# Computed work function and mean nearest-neighbour distance for a set of films with (100) faces that contain antimony

This table gives work function and mean nearest-neighbour distance for 11 films with (100) faces that contain antimony. The values are not measured. They were calculated with PBEsol, using VASP 6.6.1.

```
crystal          crystal structure                     film  work function (eV)  mean nearest-neighbour distance (Å)
In5Bi3Sb2(100)                   –  12 Å, Sb at the surface                4.25                                 3.02
InSb(100)                    I-4m2                   14.5 Å                4.33                                 2.98
GaSb(100)                    I-4m2                   21.8 Å                4.29                                 2.81
TaNbSb2(100)                  Imm2                    5.5 Å                4.29                                 2.79
InAu2Sb(100)                  Pmmn                    6.5 Å                4.60                                 2.76
AlGa2Sb2As(100)              I-4m2                   10.7 Å                4.38                                 2.73
SrCu2Sb2(100)               P4/nmm                    6.8 Å                4.12                                 2.73
Os3Bi2Sb4(100)                   –   9 Å, Bi at the surface                4.39                                 2.59
OsSb2(100)                    Pnnm                   11.9 Å                4.58                                 2.58
Ga5SbAs2P2(100)              I-4m2                    6.0 Å                4.72                                 2.42
GaNi2Sb(100)                Pmn2_1                    5.4 Å                4.73                                 2.40
```

As a rule of thumb for this table, the larger the work function, the smaller the mean nearest-neighbour distance. Not every pair of crystals follows it. The tendency does not hold for InSb(100) and SrCu2Sb2(100). For InSb(100), the work function is 4.33 eV and the mean nearest-neighbour distance is 2.98 Å. For SrCu2Sb2(100), they are 4.12 eV and 2.73 Å. So InSb(100) has the larger work function but the larger mean nearest-neighbour distance. The largest mean nearest-neighbour distance in the table belongs to In5Bi3Sb2(100) (3.02 Å), and the smallest to GaNi2Sb(100) (2.40 Å).